I ran 11 crystals that contain copper through VASP 6.6.1 at the PBE+D3(BJ) level. The table gives their volume per atom and density. The mean atomic mass column comes straight from the formula, not from the calculations.

| crystal | structure | mean atomic mass (u) | volume per atom (Å³) | density (g/cm³) |
|---|---|---|---|---|
| ZnCu2Cl6 | C2/m | 45.02 | 20.571 | 3.634 |
| CuSnO2 | Imma | 53.56 | 16.636 | 5.346 |
| GaCuI4 | P2/m | 106.81 | 30.279 | 5.858 |
| Cu2AsCl | P-6m2 | 59.37 | 19.593 | 5.031 |
| YCuS2 | Pnma | 54.14 | 19.604 | 4.586 |
| Zn3Cu3S5O | P3m1 | 46.92 | 17.418 | 4.473 |
| CuB2I8 | P-3m1 | 100.03 | 34.146 | 4.865 |
| CuBiP2Se6 | P-31c | 80.83 | 23.800 | 5.640 |
| Cu2Sb2Te5 | P-3m1 | 112.07 | 25.495 | 7.299 |
| ScCuI3Br | Cm | 94.85 | 30.706 | 5.130 |
| Cu3TeS3Cl | R3m | 56.23 | 19.570 | 4.771 |

Mean atomic mass and volume per atom tend to go together. Where the mean atomic mass is higher, the volume per atom is usually larger too. Compare Cu3TeS3Cl with ZnCu2Cl6. Cu3TeS3Cl has a higher mean atomic mass (56.23 u against 45.02 u). Its volume per atom, though, is smaller: 19.570 Å³ against 20.571 Å³.

Likewise for Cu2Sb2Te5 and CuB2I8. For Cu2Sb2Te5 the mean atomic mass is 112.07 u, for CuB2I8 it is 100.03 u. So Cu2Sb2Te5 has the higher mean atomic mass. But the volume per atom of Cu2Sb2Te5 (25.495 Å³) is smaller than that of CuB2I8 (34.146 Å³). The 3 crystals that contain iodine have a mean volume per atom of 31.710 Å³. The others average 20.336 Å³. Of all these crystals, CuB2I8 has the largest volume per atom and CuSnO2 the smallest. The values are 34.146 Å³ and 16.636 Å³.

One caveat: some of these crystals exist only on paper. Whether all of them can be made is not shown by these calculations.